For 10 crystals of space group Fd-3m, the density and density of states near the Fermi level were calculated in the unnamed plane-wave code at the PBE level and are listed in the table.

```
crystal  density (g/cm³)  DOS within 0.2 eV of the Fermi level (states/eV per atom)
LiAl               1.755                                                      0.180
NaSb               4.253                                                      0.576
NaIn               4.397                                                      0.271
NaTl               6.649                                                      0.417
Ni                 8.492                                                      2.083
Co                 8.504                                                      1.123
NaAu               8.874                                                      0.321
Pd                10.884                                                      1.526
Rh                11.317                                                      2.024
Ir                20.421                                                      1.783
```

The density of states near the Fermi level mostly follows the density. A crystal whose density is higher usually also has a higher density of states near the Fermi level. Pd goes against this tendency. Its density is higher than that of Ni (10.884 g/cm³ against 8.492 g/cm³), yet its density of states near the Fermi level is lower (1.526 states/eV per atom against 2.083 states/eV per atom). Ni and Co are almost equal in density, 8.492 g/cm³ and 8.504 g/cm³, while the density of states near the Fermi level is 2.083 states/eV per atom for Ni and 1.123 states/eV per atom for Co.